## Calculated lattice parameter a, Fermi velocity and formation energy for crystals of space group P4/mmm

For 7 crystals of space group P4/mmm, we calculated the lattice parameter a, Fermi velocity and formation energy with r2SCAN+D3(BJ) in the unnamed code, and the results are listed in the table.

```
crystal  a (Å)  mean Fermi velocity (×10⁵ m/s)  formation energy (eV/atom)
AlAuO2    3.59                            1.89                     -1.2163
GaAuO2    3.74                            1.91                     -0.5000
ScAgO2    4.01                            2.13                     -1.8225
InAgO2    4.11                            2.28                     -0.6931
InAuO2    4.11                            2.62                     -0.3519
Ti2CuRu   4.29                            3.07                     -0.4279
TaMoC2    3.11                            7.15                     -0.3244
```

On the whole, Fermi velocity and formation energy move in the same direction here. Crystals with a higher Fermi velocity mostly show a higher formation energy. The tendency does not hold everywhere. Take ScAgO2 and AlAuO2: ScAgO2 has the higher Fermi velocity, 2.13 ×10⁵ m/s against 1.89 ×10⁵ m/s, but its formation energy of -1.8225 eV/atom is lower than the -1.2163 eV/atom of AlAuO2. The series AlAuO2 1.89 ×10⁵ m/s, GaAuO2 1.91 ×10⁵ m/s, InAuO2 2.62 ×10⁵ m/s swaps one element for its heavier neighbour in the same group, and the Fermi velocity rises throughout. Take AlAuO2 and GaAuO2. Their Fermi velocities are close, 1.89 ×10⁵ m/s and 1.91 ×10⁵ m/s, while their formation energies are clearly apart, -1.2163 eV/atom and -0.5000 eV/atom. If we sort the table by Fermi velocity, TaMoC2 comes out on top with 7.15 ×10⁵ m/s and AlAuO2 at the bottom with 1.89 ×10⁵ m/s.